## Calculated mean nearest-neighbour distance and band gap of crystals of space group Pm

The table lists the mean nearest-neighbour distance and band gap of 8 crystals of space group Pm, calculated with GFN1-xTB in tblite. The mean atomic mass follows from the chemical formula alone.

| crystal | mean nearest-neighbour distance (Å) | band gap (eV) | mean atomic mass (u) |
|---|---|---|---|
| B2AsP | 2.00 | 1.650 | 31.88 |
| Si5SnN8 | 1.77 | 1.633 | 26.51 |
| Si3Ge2SnC2 | 2.08 | 0.000 | 46.53 |
| Si5GeN8 | 1.77 | 3.915 | 23.22 |
| Si5PbN8 | 1.78 | 2.091 | 32.83 |
| Si5Ge5SnC | 2.30 | 0.000 | 52.86 |
| TaMo3Se2S6 | 2.46 | 0.000 | 68.26 |
| Si3GeC4 | 1.81 | 0.000 | 25.62 |

A larger mean nearest-neighbour distance mostly goes with a smaller band gap in this table. Si5PbN8 has a larger mean nearest-neighbour distance than Si5SnN8, 1.78 Å against 1.77 Å. Its band gap is nevertheless larger, 2.091 eV against 1.633 eV. Averaged over the 3 crystals that contain nitrogen, the band gap is 2.546 eV. The remaining crystals average 0.330 eV.